The following table gives electron affinity, surface energy, mean nearest-neighbour distance and band gap for 10 films with (100) faces that contain sulfur. The values were obtained with r2SCAN, as implemented in VASP.

| crystal | crystal structure | film | electron affinity (eV) | surface energy (J/m²) | mean nearest-neighbour distance (Å) | band gap (eV) |
|---|---|---|---|---|---|---|
| Mg2SeS(100) | Pmmn | 5.6 Å | 3.9 | 1.057 | 2.557 | 0.977 |
| LaCuSO(100) | P4/nmm | 5.9 Å | 2.5 | 0.928 | 2.258 | 1.089 |
| SrAgSF(100) | P4/nmm | 4.0 Å | 3.2 | 0.686 | 2.458 | 1.584 |
| Pb2SeS(100) | Pmn2_1 | 6.4 Å | 3.8 | 0.476 | 2.699 | 0.894 |
| Li2GePbS4(100) | I-42m | 9.7 Å | 4.2 | 0.460 | 2.365 | 2.243 |
| CdBiS2Br(100) | C2/m | 6.6 Å | 4.1 | 0.451 | 2.578 | 1.131 |
| Cd3SeS2(100) | Imm2 | 8.4 Å | 4.2 | 0.411 | 2.512 | 1.994 |
| Zn2CdSeS2(100) | I-4m2 | 4.0 Å | 3.4 | 0.380 | 2.317 | 2.657 |
| Li2SO4(100) | P2_1/c | 8.1 Å | 0.7 | 0.354 | 1.595 | 6.721 |
| ZrHfS4(100) | I-4m2 | 10.1 Å | 5.1 | 0.336 | 2.433 | 1.260 |

The band gap and the mean nearest-neighbour distance tend to run in opposite directions: a larger band gap usually comes with a smaller mean nearest-neighbour distance. The tendency fails for Cd3SeS2(100) and LaCuSO(100). Although Cd3SeS2(100) has the larger band gap, 1.994 eV against 1.089 eV, its mean nearest-neighbour distance of 2.512 Å is larger than the 2.258 Å of LaCuSO(100). Of the crystals listed, Li2SO4(100) has the largest band gap (6.721 eV) and Pb2SeS(100) the smallest (0.894 eV).